### Density of states near the Fermi level and volume per atom of crystals of space group C2/m that contain molybdenum

Below are 15 crystals of space group C2/m that contain molybdenum with their density of states near the Fermi level and volume per atom. The values come from r2SCAN calculations run in VASP. The mean atomic mass is taken from the formula of each crystal. It is not a result of the calculations.

```
crystal     DOS within 0.2 eV of the Fermi level (states/eV per atom)  volume per atom (Å³)  mean atomic mass (u)
HfMoN2                                                           0.20                  10.7                    76
HfTi2MoC4                                                        0.32                  10.7                    52
ZrTi2MoC4                                                        0.33                  10.9                    41
Zr3MoC4                                                          0.35                  12.2                    52
W2MoSi4Ge2                                                       0.09                  14.0                    80
TiMo7                                                            0.47                  15.7                    90
WMo2                                                             0.49                  15.8                   125
W2Mo3                                                            0.50                  15.8                   131
ZrTi2MoSi4                                                       0.49                  15.8                    49
TaMo7                                                            0.51                  15.9                   107
NbMo7                                                            0.52                  16.0                    96
Ta2W2Mo3                                                         0.41                  16.3                   145
Ta2Mo3                                                           0.53                  16.5                   130
Ta3Mo4                                                           0.46                  16.6                   132
ZrTi2MoGe4                                                       0.52                  17.8                    72
```

The density of states near the Fermi level mostly follows the volume per atom. A larger volume per atom usually comes with a higher density of states near the Fermi level. Ta2W2Mo3 and W2Mo3 go against this. Although Ta2W2Mo3 has the larger volume per atom of the two (16.3 Å³ and 15.8 Å³), its density of states near the Fermi level of 0.41 states/eV per atom is lower than the 0.50 states/eV per atom of W2Mo3.